Below are 7 films with (101) faces. For each, minimum direct gap, surface energy and electron affinity were calculated with PBEsol, using CP2K 2026.2.

| crystal | crystal structure | film | minimum direct gap (eV) | surface energy (J/m²) | electron affinity (eV) |
|---|---|---|---|---|---|
| HfO2(101) | P4_2/nmc | 11.7 Å | 4.4 | 1.4 | 2.73 |
| Bi2SeO2(101) | I4/mmm | 7.4 Å | 1.7 | 0.5 | 3.13 |
| Ca4SiGe(101) | P4/mmm | 12.3 Å | 0.7 | 0.5 | 2.16 |
| ZrSiO4(101) | I4_1/a | 12.9 Å | 3.6 | 1.7 | 2.43 |
| ScAlN2(101) | I4_1/amd | 7.7 Å | 1.6 | 1.9 | 2.08 |
| InTlTe2(101) | I4/mcm | 10.9 Å | 0.9 | 0.4 | 4.19 |
| NaGaTe2(101) | I4/mcm | 10.4 Å | 1.0 | 0.4 | 4.08 |

Where the electron affinity is larger, the surface energy is mostly lower. HfO2(101) does not follow this. Its electron affinity is larger than that of Ca4SiGe(101), 2.73 eV against 2.16 eV. Yet its surface energy is higher: 1.4 J/m² against 0.5 J/m². The electron affinity is largest for InTlTe2(101) (4.19 eV) and smallest for ScAlN2(101) (2.08 eV).